Calculated values: lattice parameter c, effective electron mass and mean nearest-neighbour distance of crystals of space group I-4

Below, 8 crystals of space group I-4 with their lattice parameter c, effective electron mass and mean nearest-neighbour distance, each value calculated at the BEEF-vdW level in VASP 6.6.1.

| crystal | c (Å) | electron mass (mₑ) | mean nearest-neighbour distance (Å) |
|---|---|---|---|
| MgCdSn2P4 | 11.68 | 0.087 | 2.56 |
| MgCuAgSiSe4 | 11.58 | 0.120 | 2.43 |
| MgBeGe2As4 | 11.38 | 0.203 | 2.39 |
| ZnBeGe2N4 | 8.76 | 0.240 | 1.86 |
| HfGe2SnO8 | 10.83 | 0.273 | 1.85 |
| ZrAlAgTe4 | 12.17 | 0.660 | 2.71 |
| TiAlAgTe4 | 11.90 | 0.806 | 2.68 |
| ZrHfGe2O8 | 10.70 | 0.864 | 1.85 |

Sorting by lattice parameter c roughly sorts by mean nearest-neighbour distance as well, with a larger lattice parameter c usually meaning a larger mean nearest-neighbour distance. Compare HfGe2SnO8 with ZnBeGe2N4: lattice parameter c 10.83 Å against 8.76 Å, so HfGe2SnO8 has the larger lattice parameter c. Its mean nearest-neighbour distance, 1.85 Å, is still smaller than the 1.86 Å of ZnBeGe2N4.